### Effective hole mass and minimum direct gap for crystals that contain oxygen: calculated values

For 7 crystals that contain oxygen, we calculated effective hole mass and minimum direct gap with PW91 as implemented in GPAW 26.7.0, and the results are collected below. For the structures, we relied on a prior relaxation with PBE. The mean atomic mass simply comes from the formula and is not an output of the calculations.

```
crystal    structure  hole mass (mₑ)  minimum direct gap (eV)  mean atomic mass (u)
ZrTiSn2O6        R3m            0.78                      2.3                  47.3
Au2BiAsO8         C2            4.54                      1.1                  67.2
VGaO4           Cmmm            1.96                      0.3                  30.8
HfGeO3          Amm2            0.85                      3.1                  59.8
NbAlO4        P2_1/c            1.51                      2.0                  30.6
SnSiO4            C2            2.02                      2.5                  35.1
ScGa3O6           R3            1.99                      3.2                  35.0
```

Looking at the effective hole mass, Au2BiAsO8 sits at the top with 4.54 mₑ, while ZrTiSn2O6 is at the bottom with 0.78 mₑ. For these crystals, the effective hole mass does not follow the minimum direct gap in any consistent way.